Below you will find 7 crystals of two elements, each with its minimum optical phonon frequency and maximum zone-centre phonon frequency without LO shift. These numbers were calculated, not measured: the method is PET-OMat-S, and the program is UPET 0.3.1.

\begin{tabular}{lrr}
\hline
crystal & min. optical phonon at Γ (cm⁻¹) & max. phonon at Γ, no LO shift (cm⁻¹) \\
\hline
NiB (NiAs type) & 200.73 & 1106.16 \\
Mg5In3 (P3m1) & 18.23 & 237.70 \\
Cu3Sb2 (Pn-3m) & -46.03 & 206.59 \\
Mn3Co (P4/mmm) & 53.43 & 283.36 \\
Nb2Ru3 (R-3m) & 17.39 & 212.46 \\
Fe6Ru (C2/m) & 107.79 & 288.05 \\
CoSi2 (P4/mmm) & 194.38 & 502.68 \\
\hline
\end{tabular}

The highest minimum optical phonon frequency belongs to NiB (200.73 cm⁻¹), and the lowest to Cu3Sb2 (−46.03 cm⁻¹). In this table, the ranking by minimum optical phonon frequency and the ranking by maximum zone-centre phonon frequency without LO shift are identical, with no exceptions.

A quick word on reading this table: a negative phonon frequency here stands for an imaginary frequency. It tells us that the structure is not stable in this form.